## Band gaps computed for a set of crystals that contain hafnium

The band gaps of 6 crystals that contain hafnium were computed at the LDA level with GPAW. The table below collects the results. All structures used here had been relaxed beforehand with r2SCAN+D3(BJ). The mean atomic mass was not a result of the calculations. It followed directly from the formula.

| crystal | structure | mean atomic mass (u) | band gap (eV) |
|---|---|---|---|
| Zr2HfSe3S3 | P3m1 | 77.1 | 0.42 |
| Hf2Se3S | Pm | 104.3 | 0.38 |
| ZrHf4Se10 | C2/m | 106.3 | 0.26 |
| Hf2Te3S | C2/m | 128.6 | 0.00 |
| HfWTe2Se2 | P-6m2 | 129.2 | 0.00 |
| Hf2NbTe6 | P-31m | 135.1 | 0.00 |

A higher mean atomic mass generally went together with a smaller band gap. Averaged over the 3 crystals that contain tellurium, the band gap was 0.00 eV. For the remaining crystals the mean was 0.35 eV.